Here we collect the c-axis thermal expansion coefficient at 300 K and heat capacity at 300 K of 7 crystals that contain oxygen. The values come from calculations with PET-OMAD-S, run in UPET. The formula alone gives the mean atomic mass. No calculation is needed for it.

```
crystal           c-axis thermal expansion coefficient at 300 K (×10⁻⁶/K)  mean atomic mass (u)  isobaric heat capacity at 300 K (J/(K·mol of atoms))
ZrHfO4 (I4_1/a)                                                     14.83                 55.62                                                    19
ZrO2 (P4_2/nmc)                                                     13.82                 41.07                                                    19
LiTaO3 (P6_322)                                                     12.12                 47.18                                                    19
TiO2 (I4_1/amd)                                                      9.34                 26.62                                                    19
Mg2SiGeO6 (R3)                                                       7.42                 24.53                                                    17
ZrCO4 (I4_1/amd)                                                     1.91                 27.87                                                    15
CO2 (I-42d)                                                         -1.71                 14.67                                                    11
```

The c-axis thermal expansion coefficient at 300 K is largest for ZrHfO4, at 14.83 ×10⁻⁶/K. It is smallest for CO2, at -1.71 ×10⁻⁶/K. The c-axis thermal expansion coefficient at 300 K tends to follow the heat capacity at 300 K. When the heat capacity at 300 K is higher, the c-axis thermal expansion coefficient at 300 K is mostly larger.